### Outward shift of the neighbours and defect formation energy of point defects in crystals that contain gallium

We run SevenNet-0 calculations in SevenNet 0.13.0 on 8 point defects in crystals that contain gallium and collect their outward shift of the neighbours and defect formation energy in the table below.

| crystal | crystal structure | defect | mean outward shift of neighbours (Å) | defect formation energy (eV) |
|---|---|---|---|---|
| GaInSb2 | P-4m2 | Sb-on-Ga antisite, cell of 32 atoms | 0.197 | 0.7 |
| Ga2InN3 | P3m1 | In-on-Ga antisite (site 4 of 4), cell of 36 atoms | 0.162 | 1.1 |
| Hf3Ti2Ga3 | P6_3/mcm | Hf-on-Ti antisite, cell of 32 atoms | 0.056 | 0.3 |
| AlGa2N3 | Imm2 | Al-on-Ga antisite, cell of 30 atoms | −0.055 | −1.9 |
| ScGaIn2N4 | P3m1 | Ga-on-Sc antisite, cell of 32 atoms | −0.088 | 2.6 |
| Al3GaP4 | Cm | P vacancy (site 2 of 4), cell of 31 atoms | −0.130 | 3.5 |
| AlGaIn2O6 | P-6m2 | Ga-on-In antisite, cell of 30 atoms | −0.132 | −0.4 |
| BaGa6Ag | P4/mmm | Ag vacancy, cell of 31 atoms | −0.236 | 0.4 |

The Sb-on-Ga antisite in GaInSb2 has the largest outward shift of the neighbours in the table, 0.197 Å, and the Ag vacancy in BaGa6Ag has the smallest, −0.236 Å. Defect formation energy goes up and down with no clear relation to outward shift of the neighbours in these crystals. For the P vacancy in Al3GaP4 we find an outward shift of the neighbours of −0.130 Å and a defect formation energy of 3.5 eV. For the Ga-on-In antisite in AlGaIn2O6 the outward shift of the neighbours is about the same, −0.132 Å, but the defect formation energy is clearly different, −0.4 eV.

These are neutral defects, and the energies assume atoms are exchanged with the pure elements.